# Table of band gap, mean nearest-neighbour distance and density for crystals that contain yttrium

Below you find the band gap, mean nearest-neighbour distance and density of 16 crystals that contain yttrium. None of these values were measured. They were calculated with PBE in CP2K. Band gaps calculated with PBE are usually smaller than measured ones.

```
crystal             band gap (eV)  mean nearest-neighbour distance (Å)  density (g/cm³)
Y4AsClO4 (P2/m)               0.9                                 2.39            5.024
Y2InPdSi4 (P4/mmm)            0.0                                 2.92            5.606
YGaN2 (P-4m2)                 0.4                                 2.10            5.152
KYHf2Se6 (Amm2)               0.3                                 2.72            5.544
Na3YCl6 (Fm-3m)               3.9                                 2.84            2.075
YC2 (I4/mmm)                  0.0                                 1.68            4.468
YGa3N4 (P3m1)                 1.4                                 2.01            5.456
YPt3 (Cu3Au type)             0.0                                 2.91           16.015
YF3 (ReO3 type)               7.2                                 2.19            2.889
YRu2ReSi2 (Cmmm)              0.0                                 2.56            9.001
YAl2N3 (P3m1)                 2.1                                 1.96            3.912
Y3Si6N11 (P4bm)               3.1                                 1.82            4.028
LuYBiSb (R3m)                 0.0                                 3.09            8.186
YAl3N4 (R-3m)                 0.5                                 2.13            4.679
YAlO3 (P3m1)                  2.6                                 1.97            4.365
YN (WC type)                  0.0                                 2.47            5.731
```

Now compare the band gap with the density. Crystals with a larger band gap mostly have a lower density. This is a tendency, not a strict rule. The trend has exceptions, and YGa3N4 and YC2 are one example. YGa3N4 has a larger band gap than YC2 (1.4 eV versus 0.0 eV). Still, the density of YGa3N4 is higher (5.456 g/cm³ versus 4.468 g/cm³).